# Distance to the site's neighbours and change in volume per atom in a set of point defects in crystals that contain yttrium

This table reports calculated distance to the site's neighbours and change in volume per atom for 6 point defects in crystals that contain yttrium. The calculations were made with MACE-MPA-0 in MACE.

```
crystal	crystal structure	defect	mean distance to neighbours (Å)	change in volume (%)
YMn2O4	C2/c	25% Fe	1.9784	-0.67
YSc7N8	R-3m	4.17% O	2.3627	-0.42
YScN2	P4/mmm	C-doped, cell of 32 atoms	2.3970	0.76
YCo5	P6/mmm	6.67% Ni	2.4428	-0.01
YCuO2	R-3m	Ag-doped, cell of 28 atoms	2.0825	0.96
GdY5	Amm2	16.7% Sc	3.5420	-0.65
```

I find no clear connection between the change in volume per atom and the distance to the site's neighbours of these crystals. GdY5 with 16.7% Sc has the largest distance to the site's neighbours in the table, at 3.5420 Å, while YMn2O4 with 25% Fe has the smallest, at 1.9784 Å.